Point defects in crystals that contain carbon: defect formation energy and maximum shift of a host atom

In this example, 11 point defects in crystals that contain carbon are compared. Their defect formation energy and maximum shift of a host atom were calculated with PET-OMAD-S, using UPET 0.3.1.

| crystal | crystal structure | defect | defect formation energy (eV) | max. shift of a host atom (Å) |
|---|---|---|---|---|
| Ta2Nb2CN3 | P3m1 | N-on-C antisite, cell of 32 atoms | -1.341 | 0.019 |
| Ta2C | CdI2 type | C interstitial, −1.5% biaxial strain in the (0001) plane, cell of 28 atoms | -0.513 | 0.150 |
| Si3Ge2SnC2 | P3m1 | Ge-on-Sn antisite, cell of 32 atoms | -0.197 | 0.138 |
| WSiC2 | P3m1 | C vacancy (next to 1 Si and 3 W), cell of 35 atoms | 0.015 | 0.619 |
| NbAlSiC | R3m | Si-on-Al antisite, cell of 28 atoms | 0.412 | 0.068 |
| ZrTaC2 | R-3m | Ta-on-Zr antisite, cell of 28 atoms | 0.774 | 0.048 |
| Si6Ge5C | Pmm2 | C-on-Si antisite (site 4 of 4), cell of 48 atoms | 1.682 | 0.310 |
| Si4GeC3 | Amm2 | Cu interstitial, cell of 33 atoms | 2.547 | 0.619 |
| TaNbC | P3m1 | Nb vacancy, cell of 26 atoms | 4.451 | 0.060 |
| ZrTa2C3 | Immm | Zr vacancy, cell of 29 atoms | 5.894 | 0.101 |
| Ti3NbAl2C2 | P3m1 | Al-on-C antisite (next to 3 Nb and 3 Ti), cell of 32 atoms | 5.922 | 0.286 |

The highest defect formation energy in the table is found for the Al-on-C antisite in Ti3NbAl2C2 (5.922 eV), and the lowest defect formation energy for the N-on-C antisite in Ta2Nb2CN3 (-1.341 eV). In this table, defect formation energy and maximum shift of a host atom are not related in any clear way.

Neutral defects are assumed, and the defect energies are calculated for atoms exchanged with the pure elements.